### Table of mean nearest-neighbour distance and formation energy for crystals of space group I4/mmm

Listed here are 19 crystals of space group I4/mmm, each with its mean nearest-neighbour distance and formation energy as calculated in UPET 0.3.1 at the PET-OMat-S level.

```
crystal   mean nearest-neighbour distance (Å)  formation energy (eV/atom)
Ru2W                                    2.621                      0.2789
Co2W                                    2.536                      0.1286
Ru8W                                    2.688                      0.0948
Ni2Mo                                   2.526                     -0.0001
InNi3                                   2.612                     -0.0488
MgCu2                                   2.580                     -0.0578
HoFe2Sn2                                2.727                     -0.1018
Al6Co                                   2.661                     -0.1593
Ta3Mo2                                  2.777                     -0.1619
SrAl4                                   2.809                     -0.2341
Mn4Pt5                                  2.725                     -0.3083
Ti3Ga                                   2.770                     -0.3162
TiGa3                                   2.692                     -0.3628
YAl8Co4                                 2.557                     -0.5204
SrNi2As2                                2.557                     -0.6578
CeCo2Si2                                2.445                     -0.7637
NdPd2As2                                2.689                     -0.8423
BaAg2S2                                 2.827                     -0.8488
LaFe2P2                                 2.391                     -1.0119
```

We could not find any clear connection between the mean nearest-neighbour distance and the formation energy in these crystals. Ru8W and NdPd2As2 match closely in mean nearest-neighbour distance (2.688 Å versus 2.689 Å) but are well apart in formation energy, where Ru8W has 0.0948 eV/atom and NdPd2As2 has -0.8423 eV/atom. Of all the crystals in the table, BaAg2S2 has the largest mean nearest-neighbour distance at 2.827 Å, while LaFe2P2 has the smallest at 2.391 Å.